## Crystals that contain antimony and their calculated maximum zone-centre phonon frequency without LO shift and mean nearest-neighbour distance

Each of the 12 crystals that contain antimony in the table was calculated with vdW-DF-cx using SIESTA, and the columns give their maximum zone-centre phonon frequency without LO shift and mean nearest-neighbour distance.

<table>
<tr><th>crystal</th><th>structure</th><th>max. phonon at Γ, no LO shift (cm⁻¹)</th><th>mean nearest-neighbour distance (Å)</th></tr>
<tr><td>BiSbBr6</td><td>C2</td><td>185</td><td>2.8572</td></tr>
<tr><td>InSb</td><td>zinc blende</td><td>177</td><td>2.8480</td></tr>
<tr><td>GaTlSb2</td><td>P-4m2</td><td>191</td><td>2.7559</td></tr>
<tr><td>GaIn2Sb3</td><td>Imm2</td><td>209</td><td>2.7380</td></tr>
<tr><td>Li2CuSb</td><td>Heusler</td><td>378</td><td>2.7275</td></tr>
<tr><td>GaSb</td><td>wurtzite</td><td>225</td><td>2.6764</td></tr>
<tr><td>In2SbP</td><td>P-4m2</td><td>278</td><td>2.6695</td></tr>
<tr><td>TlNiSb2</td><td>P-4m2</td><td>270</td><td>2.5866</td></tr>
<tr><td>Al2SbAs</td><td>P-4m2</td><td>358</td><td>2.5516</td></tr>
<tr><td>Al3SbAs2</td><td>I-4m2</td><td>366</td><td>2.5295</td></tr>
<tr><td>In2SbN</td><td>P-4m2</td><td>381</td><td>2.4068</td></tr>
<tr><td>BiSbO4</td><td>Cmmm</td><td>650</td><td>2.0923</td></tr>
</table>

- The mean nearest-neighbour distance ranges from 2.0923 Å for BiSbO4 to 2.8572 Å for BiSbBr6.
- On the whole, the maximum zone-centre phonon frequency without LO shift is lower where the mean nearest-neighbour distance is larger.
- Li2CuSb and TlNiSb2 go against this trend. Li2CuSb has the larger mean nearest-neighbour distance of the two (2.7275 Å against 2.5866 Å), yet its maximum zone-centre phonon frequency without LO shift, 378 cm⁻¹, is higher than that of TlNiSb2, 270 cm⁻¹.